# Mean nearest-neighbour distance, bulk modulus, Fermi velocity and density of states near the Fermi level of crystals that contain tellurium

We look at the mean nearest-neighbour distance, bulk modulus, Fermi velocity and density of states near the Fermi level of 11 crystals that contain tellurium. The numbers are calculated, not measured. The method is LDA, and the program is CP2K.

| crystal | structure | mean nearest-neighbour distance (Å) | bulk modulus (GPa) | mean Fermi velocity (×10⁵ m/s) | DOS within 0.2 eV of the Fermi level (states/eV per atom) |
|---|---|---|---|---|---|
| InTe | rock salt | 3.06 | 53.13 | 10.347 | 0.4 |
| CuTe | rock salt | 2.69 | 91.50 | 9.698 | 0.5 |
| YTe | rock salt | 3.01 | 74.77 | 8.371 | 0.5 |
| LaTe | rock salt | 3.18 | 67.31 | 8.340 | 0.6 |
| GaInTe2 | P4/mmm | 2.99 | 54.80 | 8.058 | 0.4 |
| CuTe | NiAs type | 2.68 | 93.47 | 7.872 | 0.5 |
| ZnTe | rock salt | 2.82 | 69.42 | 6.826 | 0.5 |
| ScTe | rock salt | 2.88 | 76.31 | 5.946 | 0.7 |
| B2TeC | P3m1 | 1.79 | 81.33 | 5.739 | 0.2 |
| Cd2TeS | R-3m | 2.79 | 72.00 | 5.557 | 0.3 |
| LaTe | CsCl type | 3.35 | 69.93 | 4.143 | 0.9 |

InTe has the highest Fermi velocity here, 10.347 ×10⁵ m/s. LaTe (CsCl type) has the lowest, 4.143 ×10⁵ m/s. Compare the bulk modulus with the Fermi velocity. No clear pattern connects the two in this table. ZnTe and LaTe (CsCl type) have nearly the same bulk modulus: 69.42 GPa and 69.93 GPa. Their Fermi velocity differs clearly: 6.826 ×10⁵ m/s against 4.143 ×10⁵ m/s. The series ScTe 5.946 ×10⁵ m/s, YTe 8.371 ×10⁵ m/s, LaTe (rock salt) 8.340 ×10⁵ m/s replaces one element by the next one down its group. The Fermi velocity shows no steady trend along it.